In VASP, with mBJ, the band gaps were calculated for 12 crystals that contain yttrium, and the table reports the results. Relaxation of the crystal structures had been done beforehand with HSE06. Unlike the other columns, the mean atomic mass comes from the formula rather than from the calculations.

| crystal | structure | mean atomic mass (u) | band gap (eV) |
|---|---|---|---|
| LaY2Sc3O9 | Cm | 39.71 | 4.5 |
| YBiSeO2 | Cmcm | 81.77 | 2.3 |
| YInO3 | R3c | 50.34 | 4.6 |
| LaLu3Y2O9 | Cm | 65.71 | 4.9 |
| LaYO3 | cubic perovskite | 55.16 | 1.8 |
| YNbO4 | I4_1/a | 40.97 | 4.8 |
| Y3InO6 | R3 | 47.75 | 5.7 |
| YAl2Cu3O6 | C2/m | 35.79 | 2.1 |
| YIn3O6 | R3 | 52.94 | 3.9 |
| Y2O3 | R-3c | 45.16 | 6.1 |
| LaY2Al3O9 | Cm | 36.11 | 3.6 |
| YSc2InN4 | P4mm | 43.71 | 1.4 |

Among these crystals, Y2O3 has the largest band gap, at 6.1 eV, while YSc2InN4 has the smallest, at 1.4 eV. Between the band gap and the mean atomic mass, no clear relation can be seen in these results. Some of these crystals exist only on paper, and calculations like these do not tell whether all of them can be made.